Bulk modulus, elastic constant C33 and longitudinal speed of sound across crystals that contain arsenic

I ran 12 crystals that contain arsenic through SIESTA 5.4.2 at the WC level. The table gives their bulk modulus, elastic constant C33 and longitudinal speed of sound.

```
crystal     structure  bulk modulus (GPa)  C33 (GPa)  longitudinal speed of sound (km/s)
Li4AsH         I4_1/a                29.3      70.93                                 4.9
MgHgPb2As4        I-4                45.3      60.24                                 3.2
MgSnAs2         I-42d                50.6      67.20                                 4.3
MgGeAs2         I-42d                54.6      64.99                                 4.6
AlInAs2         I-42d                64.9      93.84                                 4.8
ZnGeAs2         I-42d                74.3     109.37                                 4.9
Ga2AsP           P3m1                75.8     169.35                                 5.4
Al2AsP            R3m                77.0     149.84                                 6.6
ZnSiAs2         I-42d                83.3     118.57                                 5.5
CuAsS2           P3m1                91.1     148.79                                 5.4
ZrAs         P6_3/mmc               131.1     216.87                                 5.7
NbAs           I4_1md               167.9     224.61                                 6.0
```

MgHgPb2As4 has the lowest elastic constant C33 here, 60.24 GPa. At the other end is NbAs, with 224.61 GPa. If you sort by longitudinal speed of sound, the elastic constant C33 mostly rises along with it. A higher longitudinal speed of sound tends to mean a higher elastic constant C33. ZrAs and Al2AsP are a counterexample. With 6.6 km/s against 5.7 km/s, Al2AsP has the higher longitudinal speed of sound. But its elastic constant C33 is lower: 149.84 GPa, against 216.87 GPa for ZrAs.